## Table of surface energy relative to the bulk and H2, ionisation energy, electron affinity and minimum direct gap, films that contain germanium

The table below lists surface energy relative to the bulk and H2, ionisation energy, electron affinity and minimum direct gap for 8 films that contain germanium. All values were calculated with PBEsol in GPAW.

| crystal | crystal structure | film | surface energy against bulk and H2 (J/m²) | ionisation energy (eV) | electron affinity (eV) | minimum direct gap (eV) |
|---|---|---|---|---|---|---|
| Si5Ge(11-20) | P3m1 | 3.9 Å, H-capped | 0.2 | 5.040 | 3.00 | 2.0 |
| Ge2Sn(11-20) | P-3m1 | 4.2 Å, H-capped | 0.4 | 4.914 | 3.32 | 1.9 |
| GeSn(11-20) | wurtzite | 8.6 Å, H-capped | 0.4 | 4.676 | 3.54 | 1.1 |
| Si2Ge3Sn(100) | Pmn2_1 | 8.1 Å, H-capped | 0.3 | 4.581 | 3.50 | 1.1 |
| SiGe2(001) | C2/c | 9.7 Å, H-capped | 0.2 | 4.555 | 3.68 | 0.9 |
| SiGe(10-10) | wurtzite | 13.5 Å, H-capped | 0.2 | 4.306 | 3.69 | 0.6 |
| Si3Ge2C(100) | I-4m2 | 5.5 Å, H-capped | −0.1 | 4.139 | 3.68 | 0.5 |
| Ge3Sn(001) | C2/m | 14.3 Å, H-capped | 0.6 | 4.381 | 4.20 | 0.2 |

Ge3Sn(001) has the largest electron affinity in the table, at 4.20 eV. Si5Ge(11-20) has the smallest, at 3.00 eV. Crystals with a larger electron affinity mostly have a smaller minimum direct gap. SiGe(10-10) and Si3Ge2C(100) go against this. SiGe(10-10) has the larger electron affinity (3.69 eV against 3.68 eV), yet its minimum direct gap is larger: 0.6 eV against 0.5 eV.